## Table of defect formation energy and maximum atomic spin moment for point defects in crystals that contain iron

Listed here are 13 point defects in crystals that contain iron with their defect formation energy and maximum atomic spin moment. The values were calculated with PBEsol, using GPAW 26.7.0.

| crystal | crystal structure | defect | defect formation energy (eV) | max. spin moment of an atom (μB) |
|---|---|---|---|---|
| Al2Fe | I4/mmm | H interstitial, cell of 28 atoms | 0.5 | 0.16 |
| FeNiB2 | Amm2 | B vacancy (site 2 of 2), cell of 23 atoms | 0.9 | 1.15 |
| ScHfFe4 | F-43m | Fe vacancy, cell of 23 atoms | 2.9 | 1.62 |
| Al2FeB6 | C2/m | B-on-Al antisite, cell of 27 atoms | 2.1 | 1.72 |
| Fe3Co3O8 | R-3m | Co vacancy (6-fold site), cell of 27 atoms | 0.9 | 2.27 |
| TaFe2 | cubic Laves | Fe-on-Ta antisite, cell of 24 atoms | 0.2 | 2.34 |
| AlFe3 | Fm-3m | Al vacancy, cell of 31 atoms | 2.0 | 2.36 |
| Fe7Co | I4/mmm | Fe vacancy (site 1 of 3), −2.4% biaxial strain in the (001) plane, cell of 31 atoms | 2.0 | 2.45 |
| Fe3Ni | Fm-3m | Fe vacancy (next to 4 Fe and 4 Ni), cell of 31 atoms | 1.6 | 2.67 |
| Al3FeCo2Ni2 | I4mm | Ni vacancy, cell of 31 atoms | 1.3 | 2.71 |
| FePd | R-3m | Fe-on-Pd antisite, cell of 32 atoms | 0.3 | 2.84 |
| CrFeO3 | R32 | Fe vacancy, cell of 39 atoms | 2.0 | 3.54 |
| Mn2FeSe2S | P3m1 | Se vacancy (next to 3 Fe and 3 Mn), cell of 23 atoms | 2.1 | 3.73 |

No crystal in the table exceeds the defect formation energy of the Fe vacancy in ScHfFe4, which is 2.9 eV, and none falls below that of the Fe-on-Ta antisite in TaFe2, which is 0.2 eV. No consistent connection between the maximum atomic spin moment and the defect formation energy can be seen among these crystals. Although the maximum atomic spin moment of the Fe-on-Ta antisite in TaFe2 (2.34 μB) is close to that of the Al vacancy in AlFe3 (2.36 μB), the defect formation energy is 0.2 eV for the one and 2.0 eV for the other. The defects are neutral, and their energies are for atoms exchanged with the pure elements.